Let's start with the table. It holds the surface energy and mean nearest-neighbour distance of 8 films that contain scandium, all computed with SevenNet-0 in SevenNet.

```
crystal          crystal structure    film  surface energy (J/m²)  mean nearest-neighbour distance (Å)
Sc4AlN5(110)                I4/mmm   4.4 Å                    1.0                                 2.06
ScInSe2(11-20)                 R3m   5.7 Å                    0.4                                 2.66
ScTaCo2(110)                P4/mmm  13.1 Å                    1.3                                 2.57
Sc2GaN3(010)                  Immm   8.9 Å                    1.0                                 2.17
ScB2N3(100)                   C2/m  15.9 Å                    0.5                                 1.57
ScBi(001)                rock salt  15.0 Å                    0.5                                 2.97
ScTaO4(010)                   C2/c  10.8 Å                    0.8                                 1.94
MgScGaO4(11-20)                R3m   8.3 Å                    1.1                                 1.95
```

The mean nearest-neighbour distance spans from 1.57 Å for ScB2N3(100) up to 2.97 Å for ScBi(001). The surface energy and the mean nearest-neighbour distance seem unrelated for these crystals, at least in any way the table makes clear.